## Results for films that contain vanadium: work function, surface energy and density of states near the Fermi level

Listed below are 20 films that contain vanadium with their work function, surface energy and density of states near the Fermi level. All values were calculated with PBE in VASP.

```
crystal         crystal structure    film  work function (eV)  surface energy (J/m²)  DOS within 0.2 eV of the Fermi level (states/eV per atom)
TiVO4(010)                   Cmmm  13.1 Å               5.407                    0.2                                                      0.370
VS(100)                      Pnma   8.8 Å               4.974                    1.0                                                      0.825
HfTa2V2C5(010)               Imm2   8.8 Å               3.791                    1.3                                                      0.435
VPt3(111)              Cu3Au type   6.8 Å               5.239                    1.7                                                      1.306
TaVH(010)                    Fdd2   9.1 Å               4.402                    1.9                                                      0.687
Nb2VSn(010)                  Ama2  11.0 Å               4.432                    2.0                                                      1.155
VWCN(11-20)                   R3m   9.1 Å               4.449                    2.1                                                      0.614
VW2N3(010)                   Amm2   5.7 Å               4.495                    2.1                                                      0.630
NbV2Si6(001)                 C222  12.9 Å               4.225                    2.2                                                      0.657
NbV(100)                     Cmmm   4.8 Å               3.603                    2.2                                                      1.053
HfVN2(001)                   Pmmn  15.3 Å               3.662                    2.3                                                      0.521
NbVCN(11-20)                 P3m1   8.7 Å               3.897                    2.5                                                      0.703
VWN2(11-20)                 P-6m2   5.7 Å               4.510                    2.5                                                      0.681
Nb5VN3(010)                    Cm  18.2 Å               3.793                    2.7                                                      0.631
TiVWN3(010)                  Amm2   7.1 Å               4.107                    2.8                                                      0.534
ScVC2(10-10)                 R-3m   4.4 Å               3.841                    2.8                                                      0.744
VB2(11-20)                 P6/mmm   6.0 Å               5.313                    3.2                                                      0.347
TiVC2(10-10)                 R-3m   4.3 Å               4.273                    3.8                                                      0.636
V2Cl(001)                    C222  17.2 Å               4.535                    3.9                                                      1.452
V3B2(100)                  P4/mbm   8.6 Å               4.120                    3.9                                                      0.705
```

Of all crystals listed, TiVO4(010) has the largest work function, at 5.407 eV, and NbV(100) the smallest, at 3.603 eV. When the crystals are compared by work function and by surface energy, no clear connection between the two is found. The 5 crystals that contain niobium have a mean work function of 3.990 eV, and the others one of 4.475 eV. Although their work functions are nearly the same, 4.225 eV for NbV2Si6(001) and 4.273 eV for TiVC2(10-10), the two differ clearly in surface energy: 2.2 J/m² for NbV2Si6(001), 3.8 J/m² for TiVC2(10-10).